For 8 crystals of three elements we computed the band gaps at the G0W0@LDA level in ABINIT 10.8.3. The results are given in the following table. We took structures that had already been relaxed with LDA. The mean atomic mass needs no calculation of this kind, since the formula fixes it.

```
crystal                    band gap (eV)  mean atomic mass (u)
ScAlN2 (P4/mmm)                    1.742                    25
ZrTiO4 (Cmmm)                      3.703                    34
SrTiO3 (cubic perovskite)          3.466                    37
HfSiO4 (Cmmm)                      4.115                    45
Al2InAs3 (P3m1)                    1.363                    66
Zn3Te2Se (P3m1)                    1.382                    88
Al2InSb3 (P3m1)                    1.114                    89
Sr2IBr3 (P-6m2)                    5.288                    90
```

The band gap is largest for Sr2IBr3 (5.288 eV) and smallest for Al2InSb3 (1.114 eV). For this set of crystals, knowing the band gap tells us little about the mean atomic mass. The 3 crystals that contain aluminium have a mean band gap of 1.406 eV, compared with 3.591 eV for the others.